A table of electron affinity, band gap and ionisation energy for single layers that contain selenium

The table below collects the electron affinity, band gap and ionisation energy for 13 single layers that contain selenium, computed with r2SCAN+rVV10 in VASP. Before any of these calculations, the crystal structures had been relaxed with r2SCAN, which is another method.

```
crystal     electron affinity (eV)  band gap (eV)  ionisation energy (eV)
CdMoSeO6                     5.127           3.75                   8.873
Ga2InSe2S                    3.880           2.24                   6.118
GeAsSe                       3.720           2.22                   5.943
SnAsSe                       4.045           2.04                   6.082
W2SeS3                       3.931           1.85                   5.777
WMo2Se6                      3.979           1.54                   5.523
MoTeSe                       3.922           1.31                   5.236
Hf2Se3S                      4.960           1.14                   6.096
Hf2TeSe2S                    4.831           0.46                   5.295
Hf3Te2Se3S                   4.763           0.39                   5.149
Zr3Te2Se3S                   4.940           0.31                   5.246
Nb2WSe6                      5.440           0.20                   5.645
Hf4Te5Se3                    4.769           0.16                   4.928
```

Broadly, crystals with a larger band gap also have a higher ionisation energy, though not every pair follows this. Take MoTeSe and Nb2WSe6, though. The band gap of MoTeSe is larger, 1.31 eV to 0.20 eV, but its ionisation energy, at 5.236 eV, is lower than the 5.645 eV of Nb2WSe6.